The following table contains the band gap and electron affinity of 10 films with (010) faces. These values were obtained by calculation with PBE, run in VASP 6.6.1.

```
crystal	crystal structure	film	band gap (eV)	electron affinity (eV)
Al2InP3(010)	–	12 Å, P at the surface	1.125	4.406
Al2InAs3(010)	Imm2	12.4 Å	0.900	4.229
Ga4Se5S(010)	–	12 Å, S at the surface	1.280	4.229
Ga2Se3(010)	Cc	6.0 Å	1.432	4.158
Si2Ge(010)	Imma	17.5 Å, H-capped	0.724	3.689
Li4SiGeS6(010)	Cm	5.9 Å	2.418	3.340
ScAl3N4(010)	Cm	6.5 Å	2.486	2.527
CsRbAu2Se2(010)	Amm2	3.6 Å	1.315	2.507
Ca2HF3(010)	–	8 Å, H at the surface	3.221	2.176
CaF2(010)	Pmc2_1	16.7 Å	5.749	2.173
```

A smaller electron affinity was usually found in the crystals whose band gap was larger. Compared with Si2Ge(010), Ga4Se5S(010) had a larger band gap, 1.280 eV against 0.724 eV, and yet a larger electron affinity, 4.229 eV against 3.689 eV, contrary to the tendency. The largest electron affinity in the table was that of Al2InP3(010) (4.406 eV), and the smallest was that of CaF2(010) (2.173 eV).